## Crystals of space group I-42d: minimum direct gaps

The table below lists minimum direct gaps for 11 crystals of space group I-42d. These are calculated values, obtained with HSE06@PBE using GPAW. Before these calculations, the structures had been relaxed with a different method, r2SCAN. Keep in mind that the average atomic mass is simply worked out from the formula and involves no calculation of the crystal.

```
crystal   minimum direct gap (eV)  mean atomic mass (u)
MgSiAs2                     1.802                  50.6
CdGeAs2                     0.245                  83.7
Ge2SiN4                     4.235                  32.8
MgGeAs2                     1.420                  61.7
BaGeH2O4                    6.255                  34.5
GaAgSe2                     1.312                  83.9
AlInAs2                     1.456                  72.9
MgSiN2                      4.996                  20.1
CdSiP2                      1.998                  50.6
SiGe2Sn                     1.037                  73.0
SiO2                        7.724                  20.0
```

Looking at the minimum direct gap, the range runs from 0.245 eV for CdGeAs2 up to 7.724 eV for SiO2. Crystals with a higher mean atomic mass tend to have a smaller minimum direct gap, though this is a tendency rather than a strict rule. BaGeH2O4 and Ge2SiN4 are a case where the trend breaks. Although BaGeH2O4 has the higher mean atomic mass, at 34.5 u versus 32.8 u, its minimum direct gap is larger, at 6.255 eV versus 4.235 eV. The 4 crystals that contain arsenic have a mean minimum direct gap of 1.231 eV, while the rest average 3.937 eV.